Point defects in crystals that contain nitrogen compared by maximum atomic spin moment and maximum gap near the Fermi level

This entry covers 8 point defects in crystals that contain nitrogen. Their maximum atomic spin moment and maximum gap near the Fermi level were calculated with AM05, using VASP. All calculations start from structures that had been relaxed with PBEsol.

| crystal | crystal structure | defect | max. spin moment of an atom (μB) | max. gap near the Fermi level (eV) |
|---|---|---|---|---|
| Mg3NF3 | Pm-3m | F vacancy, cell of 27 atoms | 0.0 | 2.0 |
| Si3N4 | P31c | N vacancy (site 4 of 4), cell of 27 atoms | 0.1 | 2.8 |
| AlN | zinc blende | C-doped, cell of 54 atoms | 0.3 | 2.4 |
| Ge2SiN4 | Pm | 12.5% O | 0.3 | 1.7 |
| Ge2N2O | Cmc2_1 | P-doped, cell of 30 atoms | 0.4 | 1.3 |
| NaScNCl | R3m | Sc-on-Na antisite, cell of 52 atoms | 0.5 | 3.0 |
| Si3Ge3N8 | R3 | Si vacancy, cell of 27 atoms | 0.5 | 2.1 |
| Si2GeN4 | P2_1/m | N interstitial, cell of 29 atoms | 0.5 | 2.1 |

Of all entries, the Sc-on-Na antisite in NaScNCl shows the largest maximum gap near the Fermi level (3.0 eV). The smallest maximum gap near the Fermi level belongs to P-doped Ge2N2O (1.3 eV). Knowing the maximum atomic spin moment of a crystal in this table says little about its maximum gap near the Fermi level. Averaged over the 4 crystals that contain germanium, the maximum gap near the Fermi level is 1.8 eV. Averaged over all others, it is 2.5 eV.